The outward shift of the neighbours and defect formation energy reported here for 13 point defects in crystals that contain arsenic are calculated values. They were obtained with UPET, using PET-OMat-S+D3(BJ).

```
crystal,crystal structure,defect,mean outward shift of neighbours (Å),defect formation energy (eV)
In5As2P2N,R3m,"In vacancy (site 5 of 5), cell of 29 atoms",-0.37,3.398
Al4GaAs5,Imm2,"As vacancy (next to 4 Al), cell of 29 atoms",-0.26,3.730
GaAlAs2,Cm,"As vacancy (site 2 of 4), −0.8% biaxial strain in the (100) plane, cell of 31 atoms",-0.23,3.348
Ga4SbAs3,Amm2,"As vacancy (site 1 of 2), cell of 31 atoms",-0.23,2.384
Al3Ga3AsP5,P3m1,"P vacancy (site 3 of 5), cell of 35 atoms",-0.20,3.754
AlGa3AsP3,R3m,"P vacancy (site 3 of 3), cell of 31 atoms",-0.19,3.285
SrMg2As2,P-3m1,"As vacancy, −3% biaxial strain in the (0001) plane, cell of 29 atoms",-0.11,3.227
KHgAs,P6_3/mmc,"As vacancy, cell of 23 atoms",-0.09,1.059
Ga5InSbAs5,P3m1,"As-on-Ga antisite (site 5 of 5), cell of 36 atoms",0.11,1.759
GaInAs2,P3m1,"In-on-Ga antisite, cell of 36 atoms",0.13,0.143
In2AsP,P3m1,"In-on-P antisite, cell of 36 atoms",0.17,2.201
B6As,R-3m,"As-on-B antisite (next to 6 B), cell of 28 atoms",0.18,3.238
AlInSbAs,Pmm2,"Sb-on-Al antisite, cell of 32 atoms",0.24,1.526
```

The defect formation energies and outward shifts of the neighbours in the table are broadly anticorrelated: crystals with a higher defect formation energy mostly show a smaller outward shift of the neighbours. Counter to this tendency, the outward shift of the neighbours of the As-on-B antisite in B6As (0.18 Å) is larger than that of the As vacancy in KHgAs (-0.09 Å), even though the defect formation energy of the As-on-B antisite in B6As is higher (3.238 eV vs 1.059 eV). An additional case in which the trend is not obeyed is given by the P vacancy in AlGa3AsP3 and the As vacancy in Ga4SbAs3. Of the two, the higher defect formation energy is found for the P vacancy in AlGa3AsP3, at 3.285 eV versus 2.384 eV, while the outward shift of the neighbours of the P vacancy in AlGa3AsP3 is larger, at -0.19 Å versus -0.23 Å. The defect formation energy is highest for the P vacancy in Al3Ga3AsP5 (3.754 eV) and lowest for the In-on-Ga antisite in GaInAs2 (0.143 eV).

All defects were treated as neutral. Their energies are given for exchange of atoms with the pure elements.